### Table of maximum zone-centre phonon frequency without LO shift, formation energy and minimum optical phonon frequency for crystals of four elements

The table lists the maximum zone-centre phonon frequency without LO shift, formation energy and minimum optical phonon frequency of 6 crystals of four elements, calculated with r2SCAN in VASP 6.6.1.

```
crystal             max. phonon at Γ, no LO shift (cm⁻¹)  formation energy (eV/atom)  min. optical phonon at Γ (cm⁻¹)
MgAlHC (P4/mmm)                                    925.3                      0.0413                           199.30
In3AsPN (Imm2)                                     409.4                     -0.1433                            50.31
In3AuP2Te2 (P-4m2)                                 301.8                     -0.3081                            12.94
Al2InAsP2 (Imm2)                                   434.6                     -0.5897                            86.64
InP2BrO4 (P4/mmm)                                  603.8                     -1.0373                          -462.51
SrTi2SnO6 (P4mm)                                   830.9                     -2.9441                          -113.53
```

A higher minimum optical phonon frequency is mostly accompanied by a higher formation energy in this table. An exception is Al2InAsP2: its minimum optical phonon frequency is higher than that of In3AsPN (86.64 cm⁻¹ against 50.31 cm⁻¹), yet its formation energy is lower (-0.5897 eV/atom against -0.1433 eV/atom). The highest formation energy in the table is found for MgAlHC, with 0.0413 eV/atom. The lowest formation energy is that of SrTi2SnO6, with -2.9441 eV/atom. Negative frequencies in the table denote imaginary modes. Their presence indicates that the structure is not stable in this form.